For 9 crystals of space group R-3 that contain oxygen, the volume per atom and band gap were calculated with PBE using GPAW 26.7.0. The values are given below.

```
crystal,volume per atom (Å³),band gap (eV)
W3MoO12,14.0,0.38
LiBiO3,13.0,1.26
ZrMoH2O6,9.2,1.47
WSO6,10.3,1.91
Na2TaNbO6,12.2,2.26
MgSnO3,11.7,2.66
ZnCdC2O6,10.8,3.12
MgGeO3,10.1,3.64
MgSiO3,9.1,5.85
```

Volume per atom and band gap run roughly against each other: the crystals with a larger volume per atom mostly have a smaller band gap. Exceptions exist, such as MgSnO3 compared with ZrMoH2O6. The volume per atom of MgSnO3 (11.7 Å³) is larger than that of ZrMoH2O6 (9.2 Å³), but its band gap (2.66 eV) is larger than 1.47 eV. The band gap of ZrMoH2O6 (1.47 eV) and that of MgSiO3 (5.85 eV) differ clearly, even though their volume per atom is almost the same (9.2 Å³ and 9.1 Å³).